The table lists the formation energy and mean nearest-neighbour distance of 8 crystals of four elements, as calculated with PBE in GPAW 26.7.0. Unlike the other columns, the mean atomic mass follows directly from the formula.

| crystal | mean atomic mass (u) | formation energy (eV/atom) | mean nearest-neighbour distance (Å) |
|---|---|---|---|
| La2AgAu4Pb (R-3m) | 172.6 | −0.63 | 3.0711 |
| LaCeTa2S2 (P4mm) | 117.5 | −0.75 | 2.7628 |
| Cd5HgSe3S3 (Pm) | 91.3 | −0.56 | 2.5943 |
| ZrHfSiC (P4/mmm) | 77.5 | −0.41 | 2.5253 |
| K4ZnBiAs (R3m) | 72.2 | −0.41 | 3.0488 |
| Ti2TaNbCo8 (P3m1) | 70.1 | −0.25 | 2.4829 |
| YVSe2O2 (P-4m2) | 55.0 | −1.29 | 2.2392 |
| LaTiSbO6 (P312) | 44.9 | −2.59 | 2.0429 |

The largest mean nearest-neighbour distance in the table is found for La2AgAu4Pb (3.0711 Å), the smallest for LaTiSbO6 (2.0429 Å). When the crystals are compared by mean atomic mass, those with the higher values are mostly found to have a larger mean nearest-neighbour distance too. Cd5HgSe3S3 and K4ZnBiAs go against this. Although the mean atomic mass of Cd5HgSe3S3 (91.3 u) is higher than that of K4ZnBiAs (72.2 u), a smaller mean nearest-neighbour distance is obtained for Cd5HgSe3S3: 2.5943 Å against 3.0488 Å.